### Computed band gap and lattice parameter a across crystals of space group I-43m

For 6 crystals of space group I-43m, I calculated band gap and lattice parameter a with HSE06 in VASP, and the table collects them.

```json
[
  {"crystal": "Li3TaO4", "band gap (eV)": 6.077, "a (Å)": 8.4092},
  {"crystal": "Li3NbO4", "band gap (eV)": 5.653, "a (Å)": 8.3845},
  {"crystal": "Li3BiO4", "band gap (eV)": 2.865, "a (Å)": 8.6677},
  {"crystal": "Na3PSe4", "band gap (eV)": 2.213, "a (Å)": 7.3254},
  {"crystal": "Na3SbSe4", "band gap (eV)": 2.089, "a (Å)": 7.5056},
  {"crystal": "Na3AsSe4", "band gap (eV)": 1.651, "a (Å)": 7.3880}
]
```

- By and large, the lattice parameter a is larger for crystals whose band gap is larger.
- Compare Li3TaO4 with Li3BiO4: Li3TaO4 has the larger band gap, 6.077 eV against 2.865 eV, while its lattice parameter a of 8.4092 Å is smaller than the 8.6677 Å of Li3BiO4.
- No consistent rise or fall of band gap appears down the group: Na3PSe4 2.213 eV, Na3AsSe4 1.651 eV, Na3SbSe4 2.089 eV.
- Averaged over the 3 crystals that contain selenium, the band gap is 1.984 eV, compared with 4.865 eV for the rest.